# Computed maximum shift of a host atom and outward shift of the neighbours of silicon vacancies

Below are the maximum shift of a host atom and outward shift of the neighbours of 9 silicon vacancies. None of these numbers are measured. They come from PET-MAD-S 1.6 calculations done in UPET.

```
crystal,crystal structure,defect,max. shift of a host atom (Å),mean outward shift of neighbours (Å)
HfTiSi4,F222,"Si vacancy (next to 3 Hf, 9 Si and 2 Ti), cell of 35 atoms",0.1,-0.016
TiWSi4,F222,"Si vacancy (next to 5 Si, 3 Ti and 2 W), cell of 35 atoms",0.1,-0.032
WMo2Si6,C222,"Si vacancy (next to 2 Mo, 5 Si and 3 W), cell of 35 atoms",0.2,-0.046
W3MoSi7Ge,I4mm,"Si vacancy (next to 1 Ge, 4 Si and 5 W), cell of 23 atoms",0.2,-0.038
PtRuRe2Si2,Pmn2_1,"Si vacancy (next to 3 Pt, 5 Re and 1 Ru), cell of 23 atoms",0.2,-0.072
TaSiC2,P6_3mc,"Si vacancy, cell of 31 atoms",0.2,0.199
Si2Ge2SnC,P3m1,"Si vacancy (next to 4 Ge), cell of 23 atoms",0.3,-0.261
SrAl2Si2,P-3m1,"Si vacancy, cell of 29 atoms",0.3,-0.088
SiGe,C2/c,"Si vacancy, cell of 31 atoms",0.4,-0.286
```

If you compare outward shifts of the neighbours and maximum shifts of a host atom, the crystals with the larger outward shifts of the neighbours mostly have the smaller maximum shifts of a host atom. The Si vacancy in TaSiC2 and the Si vacancy in TiWSi4 are a case where the trend breaks. Although the Si vacancy in TaSiC2 has the larger outward shift of the neighbours, at 0.199 Å versus -0.032 Å, its maximum shift of a host atom is larger, at 0.2 Å versus 0.1 Å.